Crystals of space group P4/mmm that contain iridium: mean nearest-neighbour distance and maximum atomic spin moment

I ran PBEsol calculations in Quantum ESPRESSO 7.5 for 8 crystals of space group P4/mmm that contain iridium. The table gives their mean nearest-neighbour distance and maximum atomic spin moment.

```
crystal    mean nearest-neighbour distance (Å)  max. spin moment of an atom (μB)
Co2IrMo                                 2.5782                              0.39
CoIr                                    2.5645                              0.98
Al2CoIr                                 2.4961                              0.18
Co3Ir                                   2.4708                              1.79
Sr2IrSnO6                               2.1507                              0.38
Ir2Pb2O5                                2.1448                              0.51
Sr2Ir2O5                                2.1382                              0.47
Ca2Ir2O5                                2.1117                              0.45
```

I see no clear relation between maximum atomic spin moment and mean nearest-neighbour distance in this table. Co2IrMo comes out with the largest mean nearest-neighbour distance, 2.5782 Å. At the other end is Ca2Ir2O5, with 2.1117 Å.